## Computed formation energy, density and lattice parameter c of crystals of space group P6_3/mcm

For 14 crystals of space group P6_3/mcm, we calculated formation energy, density and lattice parameter c with r2SCAN as implemented in the unnamed code, and the results are collected below. The formula alone gives the mean atomic mass, so that column does not depend on the calculations.

\begin{tabular}{lrrrr}
\hline
crystal & mean atomic mass (u) & formation energy (eV/atom) & density (g/cm³) & c (Å) \\
\hline
La5Sn3 & 131 & -0.824 & 6.283 & 7.0755 \\
Y5Si3H & 59 & -0.822 & 4.520 & 6.2630 \\
Y5Si3Ge & 67 & -0.760 & 4.712 & 6.3820 \\
Ti5Ge3 & 57 & -0.758 & 5.922 & 5.1986 \\
Lu5Sn3 & 154 & -0.758 & 9.774 & 6.3601 \\
Y5Si3C & 60 & -0.752 & 4.490 & 6.4629 \\
Hf5Ge3 & 139 & -0.734 & 12.157 & 5.5338 \\
Zr5Sn3 & 102 & -0.646 & 7.403 & 5.7998 \\
Ta5Si3 & 124 & -0.542 & 12.900 & 5.2367 \\
Ba3N & 106 & -0.454 & 3.842 & 7.0332 \\
Ta5Ge3 & 140 & -0.312 & 14.038 & 5.2994 \\
Mo5Ge3 & 87 & 0.005 & 9.523 & 5.1154 \\
Ta5C3 & 118 & 0.057 & 15.669 & 5.0845 \\
W5Ge3 & 142 & 0.342 & 15.485 & 5.1619 \\
\hline
\end{tabular}

Looking at the formation energy, W5Ge3 sits at the top with 0.342 eV/atom, while La5Sn3 is at the bottom with −0.824 eV/atom. The lattice parameter c and the formation energy tend to move in opposite directions: where the lattice parameter c is larger, the formation energy is mostly lower.

Look at Ba3N and Ti5Ge3 to see that the rule is not strict: Ba3N has a larger lattice parameter c (7.0332 Å against 5.1986 Å), but a higher formation energy (−0.454 eV/atom against −0.758 eV/atom). Look at Ta5C3 0.057 eV/atom, Ta5Si3 −0.542 eV/atom, Ta5Ge3 −0.312 eV/atom: a single element moves down its group, yet the formation energy follows no steady trend.